### Calculated band gap and formation energy for crystals that contain oxygen

What follows are calculated band gap and formation energy for 16 crystals that contain oxygen. I did the calculations in GPAW at the PBEsol level. The column with the mean atomic mass is taken from the formula, not from the calculations.

| crystal | mean atomic mass (u) | band gap (eV) | formation energy (eV/atom) |
|---|---|---|---|
| Y2O3 (Ia-3) | 45.16 | 4.13 | −3.6802 |
| BaSrTiO4 (I4mm) | 48.12 | 1.93 | −3.0795 |
| BaSrZrSnO6 (P4/mmm) | 53.09 | 1.99 | −2.8341 |
| Ti4Pb2ClO9F (Cm) | 47.31 | 2.19 | −2.6147 |
| Y2TeO6 (R-3) | 44.60 | 3.10 | −2.5352 |
| Zr2N2O (Cc) | 45.29 | 1.98 | −2.1814 |
| TiSnO4 (R-3m) | 38.43 | 1.56 | −2.1751 |
| HfTiS2O2 (Cmmm) | 53.75 | 0.00 | −2.1551 |
| Si3PbO8 (Immm) | 34.95 | 2.05 | −2.0833 |
| CaHfCo2O6 (R32) | 43.24 | 0.29 | −2.0675 |
| ReW2MoO12 (P4mm) | 52.61 | 0.00 | −2.0043 |
| BaReO3 (P6_3/mmc) | 74.31 | 0.00 | −1.9825 |
| YCuTeO (Pmm2) | 74.01 | 0.00 | −1.4720 |
| NiAg2GeO4 (Pmm2) | 51.38 | 0.00 | −0.8348 |
| SiPbC2O8 (P3m1) | 32.27 | 0.00 | −0.7494 |
| Zn2SO (P4/mmm) | 44.70 | 0.00 | −0.7365 |

With a formation energy of −2.0833 eV/atom, Si3PbO8 is close to CaHfCo2O6 at −2.0675 eV/atom. Their band gaps, though, are 2.05 eV and 0.29 eV. There is a loose tendency for crystals with a higher formation energy to have a smaller band gap. An exception I noticed is Y2TeO6: its formation energy of −2.5352 eV/atom is above the −3.0795 eV/atom of BaSrTiO4, but its band gap, 3.10 eV, is larger than the 1.93 eV I get for BaSrTiO4. For the 3 crystals that contain yttrium I get a mean band gap of 2.41 eV, against 0.92 eV for all the others.